### Table of maximum shift of a host atom and defect formation energy for point defects in crystals that contain sulfur

For 12 point defects in crystals that contain sulfur, the maximum shift of a host atom and defect formation energy were calculated with PBE+D3(BJ), using GPAW 26.7.0. The results are given in the table below.

| crystal | crystal structure | defect | max. shift of a host atom (Å) | defect formation energy (eV) |
|---|---|---|---|---|
| ZrHfSe2S2 | P-3m1 | H interstitial, cell of 25 atoms | 0.100 | 0.6 |
| SnS2 | CdI2 type | S-on-Sn antisite, −2.4% biaxial strain in the (0001) plane, cell of 27 atoms | 0.117 | 3.4 |
| TaNbSe3S | P3m1 | S vacancy, cell of 23 atoms | 0.381 | 3.1 |
| Hf3Se2S4 | P-3m1 | Se-on-S antisite (site 1 of 2), cell of 36 atoms | 0.037 | 0.5 |
| W2Se3S | P-6m2 | Se-on-S antisite, cell of 36 atoms | 0.046 | 0.5 |
| WS2 | P6_3/mmc | H interstitial, cell of 25 atoms | 0.086 | 1.7 |
| HfTeS | P3m1 | Te-on-S antisite, cell of 27 atoms | 0.073 | 1.5 |
| W4Se3S5 | Cm | Se vacancy (site 2 of 3), cell of 23 atoms | 0.082 | 3.1 |
| Ga2SeS | R3m | S vacancy, cell of 51 atoms | 0.294 | 3.2 |
| Hf2TeSe2S | P3m1 | Te interstitial, cell of 25 atoms | 1.492 | 2.8 |
| P4Se3S3 | Cm | S vacancy (3-fold site), cell of 29 atoms | 0.134 | 1.8 |
| PtS2 | CdI2 type | S-on-Pt antisite, cell of 27 atoms | 0.097 | 0.6 |

As a general tendency, the defect formation energy is higher where the maximum shift of a host atom is larger. One exception concerns the Te interstitial in Hf2TeSe2S and the S-on-Sn antisite in SnS2. The maximum shift of a host atom is larger for the Te interstitial in Hf2TeSe2S (1.492 Å) than for the S-on-Sn antisite in SnS2 (0.117 Å), while the defect formation energy of the Te interstitial in Hf2TeSe2S, at 2.8 eV, is lower than that of the S-on-Sn antisite in SnS2, at 3.4 eV. Only neutral defects are treated here, and the energies assume that atoms are exchanged with the pure elements.